Density of states near the Fermi level and work function in a set of films that contain aluminium

Here we have 13 films that contain aluminium, and for each of them the density of states near the Fermi level and work function as calculated with r2SCAN. The calculations were run in the unnamed plane-wave code.

```
crystal           crystal structure                     film  DOS within 0.2 eV of the Fermi level (states/eV per atom)  work function (eV)
NbAl5Ni2(100)                I4/mmm                    7.9 Å                                                       0.33                4.43
MnAl2Si(10-10)             P6_3/mmc                    3.4 Å                                                       0.35                3.52
MgAl(11-20)                    R-3m                    9.2 Å                                                       0.37                3.55
Al2NiCu(110)                 P4/mmm                    8.2 Å                                                       0.39                4.70
Ti2Al7Cu9(100)                    –   9 Å, Ti at the surface                                                       0.42                3.67
Al5Cu3Ru2(100)                 C2/m                   12.1 Å                                                       0.42                4.56
Al2InNi3Cu3(110)                  –  12 Å, In at the surface                                                       0.45                4.37
TaAlGe(0001)                      –   9 Å, Al at the surface                                                       0.59                4.20
Al4Ni5Cu(110)                P4/mmm                    4.1 Å                                                       0.59                4.77
TiAl4(11-20)                   R-3m                    8.8 Å                                                       0.61                3.71
TiAl(110)                    P4/mmm                   16.0 Å                                                       0.90                4.10
Zr2Al(101)                   I4/mcm                   12.7 Å                                                       1.04                3.62
AlPd8(001)                   I4/mmm                    5.8 Å                                                       1.17                4.91
```

The largest work function in the table belongs to AlPd8(001), at 4.91 eV, and the smallest to MnAl2Si(10-10), at 3.52 eV. If we set the work function against the density of states near the Fermi level, no clear pattern emerges for these crystals. Compare Ti2Al7Cu9(100) with Zr2Al(101). The work function is almost equal (3.67 eV against 3.62 eV), while the density of states near the Fermi level is 0.42 states/eV per atom for the one and 1.04 states/eV per atom for the other.